None of the numbers below were measured. The band gap, density and volume per atom of these 14 crystals that contain selenium were calculated with revTPSS in VASP. One property here is not a result of the calculations at all: the mean atomic mass follows from the formula alone.

```
crystal,structure,mean atomic mass (u),band gap (eV),density (g/cm³),volume per atom (Å³)
Zr2HfTiSe8,R3m,86.7,0.00,6.843,21.043
BeSe,wurtzite,44.0,3.33,4.235,17.250
GaTlSe2,I4/mcm,108.0,0.49,6.939,25.846
Rb2Se,antifluorite,83.3,2.16,3.123,44.293
Cd2SeS,R-3m,84.0,0.00,6.459,21.586
Pb6Te2Se3S,Cm,147.3,0.23,7.972,30.677
LiAgSe,half-Heusler,64.6,0.30,5.461,19.640
MgSe,rock salt,51.6,2.07,4.171,20.558
AlAgSe2,I-42d,73.2,1.41,4.945,24.578
NiSe,rock salt,68.8,0.00,7.677,14.888
InTlSe2,I4/mcm,119.3,0.62,7.143,27.729
Cd4Te3Se,P-43m,113.9,0.75,5.619,33.671
Y2CdSe4,P3m1,86.6,0.66,4.251,33.823
KTaSe3,cubic perovskite,91.4,0.00,5.776,26.274
```

Of all the crystals here, Rb2Se has the largest volume per atom (44.293 Å³) and NiSe the smallest (14.888 Å³). There is a clear tendency here for a higher mean atomic mass to come with a larger volume per atom. The trend does not hold for GaTlSe2 and Rb2Se. With 108.0 u against 83.3 u, GaTlSe2 is the one whose mean atomic mass is higher, but its volume per atom is smaller (25.846 Å³ against 44.293 Å³). The mean atomic mass barely differs between Rb2Se (83.3 u) and Cd2SeS (84.0 u), but the volume per atom clearly does, at 44.293 Å³ and 21.586 Å³.